Change in volume per atom, density of states near the Fermi level and distance to the site's neighbours for a set of cadmium-doped crystals

The table lists the change in volume per atom, density of states near the Fermi level and distance to the site's neighbours of 12 cadmium-doped crystals, calculated with r2SCAN in VASP 6.6.1.

```
crystal,crystal structure,defect,change in volume (%),DOS within 0.4 eV of the Fermi level (states/eV per atom),mean distance to neighbours (Å)
InPt7,Fm-3m,"Cd-doped, cell of 64 atoms",-0.08,1.11,2.820
Mg2Sc,P6_3/mmc,"Cd-doped, cell of 24 atoms",-0.64,0.96,3.198
BaMg14Ga,Amm2,"Cd-doped, cell of 32 atoms",-0.39,0.44,3.193
GaInTe2,R-3m,"Cd-doped, cell of 28 atoms",-0.61,0.39,3.038
GaIn3Te4,P-1,"Cd-doped, cell of 32 atoms",-0.52,0.38,3.058
AlAs,rock salt,"Cd-doped, cell of 32 atoms",1.46,0.35,2.760
SrAlSi,P-6m2,"Cd-doped, cell of 24 atoms",1.00,0.35,2.532
TiNbAl6,P4/mmm,"Cd-doped, cell of 32 atoms",1.46,0.35,2.871
Cu3AsS4,P-43m,"Cd-doped, cell of 32 atoms",3.15,0.29,2.514
GaAg2,P-62m,"Cd-doped, cell of 27 atoms",0.89,0.25,2.884
MgAlB4,Immm,"Cd-doped, cell of 24 atoms",4.48,0.16,2.531
AlInSbP,P3m1,"Cd-doped, cell of 36 atoms",-0.92,0.10,2.678
```

On the whole, the distance to the site's neighbours and the density of states near the Fermi level rise together, with a larger distance to the site's neighbours mostly matching a higher density of states near the Fermi level. A departure from this pattern appears for Cd-doped GaIn3Te4 and Cd-doped InPt7. The distance to the site's neighbours is larger for Cd-doped GaIn3Te4 (3.058 Å) than for Cd-doped InPt7 (2.820 Å), yet the density of states near the Fermi level is lower for Cd-doped GaIn3Te4 (0.38 states/eV per atom) than for Cd-doped InPt7 (1.11 states/eV per atom).

With distance to the site's neighbours values of 3.198 Å and 3.193 Å, Cd-doped Mg2Sc and Cd-doped BaMg14Ga are close in distance to the site's neighbours. Their density of states near the Fermi level values, 0.96 states/eV per atom and 0.44 states/eV per atom, are clearly apart. The 5 crystals that contain aluminium have a mean density of states near the Fermi level of 0.26 states/eV per atom, compared with 0.55 states/eV per atom for the others.